We calculated change in volume per atom and density of states near the Fermi level for 8 point defects in crystals that contain tantalum with r2SCAN in the unnamed plane-wave code, and the results are collected in the table below.

```
crystal,crystal structure,defect,change in volume (%),DOS within 0.4 eV of the Fermi level (states/eV per atom)
TaNbAl6,Cmmm,"W-doped, −0.75% biaxial strain in the (010) plane, cell of 32 atoms",-0.56,0.15
TiTaNb2N4,P3m1,"6.25% C, +1.5% biaxial strain in the (0001) plane",-0.12,0.30
TaAl5Rh4,P4/mmm,"Ge-doped, cell of 40 atoms",0.28,0.34
TaMoCN,P3m1,25% O,0.76,0.37
Ta2WMoC4,Amm2,"N-doped, cell of 24 atoms",-0.52,0.47
TaNbN2,Imm2,25% B,4.00,0.52
Ti2Ta2Si3Ge,Pm,"Ga-doped, cell of 32 atoms",-0.03,0.52
Ti3Ta2Si3,Ama2,25% Sc,2.08,0.60
```

For change in volume per atom, the range runs from -0.56 % for W-doped TaNbAl6 up to 4.00 % for TaNbN2 with 25% B. In most cases a larger change in volume per atom goes along with a higher density of states near the Fermi level. Ge-doped TaAl5Rh4 goes against this: its change in volume per atom is larger than that of N-doped Ta2WMoC4 (0.28 % against -0.52 %), yet its density of states near the Fermi level is lower (0.34 states/eV per atom against 0.47 states/eV per atom). TaMoCN with 25% O and Ga-doped Ti2Ta2Si3Ge do not follow the trend either. The change in volume per atom of TaMoCN with 25% O is larger (0.76 % versus -0.03 %), while its density of states near the Fermi level is lower (0.37 states/eV per atom versus 0.52 states/eV per atom for Ga-doped Ti2Ta2Si3Ge).